We calculated the electron affinity and band gap of 13 sheets that contain selenium with HSE03, using VASP 6.6.1. The results are listed below. All structures had been relaxed beforehand with PBE+D3(BJ).

| crystal | form | electron affinity (eV) | band gap (eV) |
|---|---|---|---|
| WSe2 | 2 layers | 3.61 | 1.63 |
| MoSe2 | single layer | 3.68 | 1.95 |
| Sc2CdSe4 | single layer | 3.88 | 1.87 |
| GaInSe2 | 2 layers | 4.12 | 1.78 |
| InSe | 3 layers | 4.42 | 1.36 |
| Y2Se3 | 2 layers | 4.56 | 2.38 |
| ZrHfSe4 | 2 layers | 5.04 | 0.81 |
| Bi2Se3 | 3 layers | 5.09 | 0.68 |
| SnSeS | single layer | 5.11 | 1.44 |
| SnSe2 | single layer | 5.15 | 1.23 |
| ZrSe2 | 4 layers | 5.19 | 0.68 |
| GeSnSe2S2 | single layer | 5.47 | 0.75 |
| GeSn3Se8 | 2 layers | 5.50 | 0.73 |

Of all entries, GeSn3Se8 has the largest electron affinity (5.50 eV) and WSe2 the smallest electron affinity (3.61 eV). Crystals with a larger band gap mostly have a smaller electron affinity. The tendency does not hold for Y2Se3 and WSe2. Although Y2Se3 has a larger band gap (2.38 eV against 1.63 eV), its electron affinity of 4.56 eV is larger than the 3.61 eV of WSe2. The 4 crystals that contain tin have a mean electron affinity of 5.31 eV, the others a mean of 4.40 eV.